# Computed minimum direct gaps for crystals of three elements

Listed below are the minimum direct gaps of 12 crystals of three elements, as calculated with LAK using VASP 6.6.1. All calculations were performed on structures previously relaxed with rev-vdW-DF2. The mean atomic mass is not a calculated quantity. It follows directly from the chemical formula.

```
crystal,structure,mean atomic mass (u),minimum direct gap (eV)
AlBN2,Pmmn,16,4.6
ScBN2,P3m1,21,2.9
MgGeO2,P4mm,32,2.5
WMoO6,Pm,47,2.8
Ge3SnO4,Pm,50,2.1
Ge3SnS4,Pm,58,1.6
TiPtS4,P2/m,62,0.9
ZnPbO2,P4/nmm,76,2.2
Ge3SnSe4,Pm,82,1.2
Ge4TeSe3,Cmc2_1,82,1.0
Ge3SnTe4,Pm,106,0.5
GeBi4Te7,P-3m1,150,0.7
```

Where the minimum direct gap is larger, the mean atomic mass is mostly lower. This trend is not followed by ZnPbO2 and Ge3SnS4. For ZnPbO2, the minimum direct gap is 2.2 eV and the mean atomic mass is 76 u, while for Ge3SnS4 they are 1.6 eV and 58 u. Thus the minimum direct gap of ZnPbO2 is larger, but its mean atomic mass is higher.

Ge3SnSe4 and TiPtS4 constitute a further exception. The minimum direct gap of Ge3SnSe4 (1.2 eV) is larger than that of TiPtS4 (0.9 eV), but its mean atomic mass (82 u) is higher than that of TiPtS4 (62 u). Along the series Ge3SnO4 2.1 eV, Ge3SnS4 1.6 eV, Ge3SnSe4 1.2 eV, Ge3SnTe4 0.5 eV, in which one element is replaced by the one below it in the same group, the minimum direct gap decreases at each step.